# Results for crystals that contain nickel: mean nearest-neighbour distance and Fermi velocity

This table collects the mean nearest-neighbour distance and Fermi velocity of 14 crystals that contain nickel. Each value was calculated in VASP with SCAN.

| crystal | structure | mean nearest-neighbour distance (Å) | mean Fermi velocity (×10⁵ m/s) |
|---|---|---|---|
| Ni2RuSn | Heusler | 2.582 | 1.72 |
| Co2NiCu | I4/mmm | 2.411 | 3.35 |
| ZrGaNi2 | Heusler | 2.614 | 3.38 |
| NiPt | CsCl type | 2.537 | 3.52 |
| NiS | NiAs type | 2.356 | 3.53 |
| CoNiCu | I4mm | 2.438 | 3.96 |
| NiIrRu2 | P-6m2 | 2.560 | 4.44 |
| InNi2Sb | Heusler | 2.730 | 4.62 |
| NiSn | CsCl type | 2.728 | 6.18 |
| Ni2SiGe | Heusler | 2.470 | 6.72 |
| NiSi | CsCl type | 2.415 | 7.08 |
| NiSb | NiAs type | 2.569 | 7.23 |
| AlGaNi2 | Heusler | 2.471 | 7.34 |
| InNiAuSn | P3m1 | 2.605 | 8.45 |

The largest mean nearest-neighbour distance in the table belongs to InNi2Sb (2.730 Å), the smallest to NiS (2.356 Å). The values in the table reveal no clear connection between Fermi velocity and mean nearest-neighbour distance.